The table covers 13 crystals of space group F-43m. Its columns give the lattice parameter a and density, computed with AM05 in VASP 6.6.1.

| crystal | a (Å) | density (g/cm³) |
|---|---|---|
| ZrGaIr4 | 7.28 | 15.993 |
| TiAlNiCu | 5.89 | 6.411 |
| TiAlCuRh | 6.02 | 7.347 |
| BaNaZrBiO6 | 8.32 | 6.415 |
| Mg4GaRe | 7.55 | 5.446 |
| TiAlRuW | 6.18 | 10.138 |
| AlNiAgPt | 6.06 | 11.582 |
| MnNiAgGe | 6.04 | 8.857 |
| Be4GaRe | 6.17 | 8.274 |
| MnFeAgGe | 6.01 | 8.922 |
| TiAlCuPt | 6.08 | 9.838 |
| TaRuWMo | 6.26 | 15.184 |
| BaNaHfBiO6 | 8.28 | 7.530 |

- Of all the crystals here, BaNaZrBiO6 has the largest lattice parameter a: 8.32 Å. At the other end sits TiAlNiCu, with 5.89 Å.
- Do not look for a pattern between lattice parameter a and density here. The table shows none.
- Be4GaRe has a lattice parameter a of 6.17 Å, and TaRuWMo one of 6.26 Å. That is nearly the same. Yet the density is 8.274 g/cm³ for Be4GaRe and 15.184 g/cm³ for TaRuWMo.
- The mean lattice parameter a is 6.05 Å for the 5 crystals that contain aluminium, and 6.99 Å for the rest.